Band gap and net spin moment per atom of crystals of three elements

This table lists the band gap and net spin moment per atom of 8 crystals of three elements, calculated with HSE06 in VASP. All calculations start from structures previously relaxed with PBEsol. Mean atomic masses are derived from the formulas and do not depend on the calculations.

\begin{tabular}{lrrr}
\hline
crystal & band gap (eV) & mean atomic mass (u) & net moment per atom (μB) \\
\hline
TaCrN2 (P4/mmm) & 0.0 & 65.24 & 0.61 \\
Co2NiIr (P4/mmm) & 0.0 & 92.19 & 1.47 \\
V4FeS8 (F-43m) & 0.0 & 39.70 & 0.46 \\
Cr2SbTe (P-6m2) & 0.0 & 88.34 & 1.74 \\
NaFeO2 (P4\_12\_12) & 3.0 & 27.71 & 1.25 \\
Cs2MnH6 (Fm-3m) & 4.3 & 36.31 & 0.33 \\
LiCrO2 (C2/m) & 4.7 & 22.73 & 0.00 \\
Rb2MnF6 (Fm-3m) & 5.6 & 37.76 & 0.33 \\
\hline
\end{tabular}

Within the table, the net spin moment per atom is largest for Cr2SbTe, at 1.74 μB, and smallest for LiCrO2, at 0.00 μB. The net spin moment per atom and the band gap broadly move in opposite directions: where the net spin moment per atom is larger, the band gap is usually smaller. One case that departs from this is NaFeO2, whose net spin moment per atom of 1.25 μB exceeds the 0.46 μB of V4FeS8, while its band gap of 3.0 eV is larger than the 0.0 eV of V4FeS8.